The table below lists the effective electron mass, volume per atom and formation energy of 13 crystals that contain oxygen, which I calculated with MS2 in VASP 6.6.1. The column with the mean atomic mass comes from the formula alone.

```
crystal           structure  electron mass (mₑ)  volume per atom (Å³)  formation energy (eV/atom)  mean atomic mass (u)
LaLuO3                 R-3c               4.182                 14.64                       -3.61                    72
KLaZr2O6              I-42m               2.407                 13.83                       -3.38                    46
TiSnO3                 Amm2               0.909                 12.35                       -2.42                    43
CsLuC2O6               C2/c               1.066                 15.10                       -2.18                    43
KLaZrTiO6               I-4               1.562                 12.85                       -3.29                    41
KLaTi2O6              I-42m               1.150                 11.91                       -3.22                    37
KLiNb2O6                R32               0.501                 11.96                       -2.63                    33
YAlO3                  P3m1               0.384                 12.01                       -3.19                    33
YAlO3      cubic perovskite               0.456                  9.95                       -3.46                    33
Si3SnO8                P3m1               0.806                 19.34                       -2.45                    28
TiO2               fluorite               0.845                  9.25                       -3.03                    27
MgSiO3                 Imm2               0.372                  8.59                       -2.76                    20
SiO2               P6_3/mmc               0.598                 16.87                       -2.91                    20
```

I find the largest effective electron mass for LaLuO3, 4.182 mₑ, and the smallest effective electron mass for MgSiO3, 0.372 mₑ. Crystals with a higher mean atomic mass tend to have a larger effective electron mass as well, though not in every case. Not every crystal fits. Compared with TiO2, KLiNb2O6 has a higher mean atomic mass (33 u versus 27 u) but a smaller effective electron mass (0.501 mₑ versus 0.845 mₑ). The same happens with YAlO3 (P3m1) and SiO2. Although YAlO3 (P3m1) has the higher mean atomic mass (33 u versus 20 u), its effective electron mass is smaller: 0.384 mₑ against 0.598 mₑ for SiO2. I split the table into the 4 crystals that contain lanthanum and the remainder. The mean effective electron mass is 2.325 mₑ in the first group and 0.660 mₑ in the second.